## Computed values of density, mean nearest-neighbour distance and maximum zone-centre phonon frequency without LO shift for crystals of three elements

The table below lists the density, mean nearest-neighbour distance and maximum zone-centre phonon frequency without LO shift of 7 crystals of three elements, calculated with GFN1-xTB in tblite 0.8.0. The mean atomic mass is not a product of the calculations. It is fixed by the chemical formula.

```
crystal          density (g/cm³)  mean nearest-neighbour distance (Å)  mean atomic mass (u)  max. phonon at Γ, no LO shift (cm⁻¹)
FeB3N4 (P-6m2)               2.9                               1.5310                  18.0                                  1479
Al4As3P (R3m)                3.5                               2.3985                  45.5                                   415
Si5Ge2Sn3 (R3m)              4.2                               2.5022                  64.2                                   399
Ga4As3P (R3m)                4.7                               2.4738                  66.8                                   316
In4As3P (R3m)                5.4                               2.6099                  89.4                                   335
TiMo3Se8 (Pmm2)              6.7                               2.5670                  80.6                                   285
GaW4Se8 (F-43m)              9.2                               2.4491                 110.5                                   306
```

A higher density generally goes together with a lower maximum zone-centre phonon frequency without LO shift in this table. In4As3P and Ga4As3P run against this tendency. In4As3P has the higher density of the two (5.4 g/cm³ against 4.7 g/cm³), yet its maximum zone-centre phonon frequency without LO shift is higher (335 cm⁻¹ against 316 cm⁻¹). Of the crystals in the table, FeB3N4 has the highest maximum zone-centre phonon frequency without LO shift (1479 cm⁻¹) and TiMo3Se8 the lowest (285 cm⁻¹).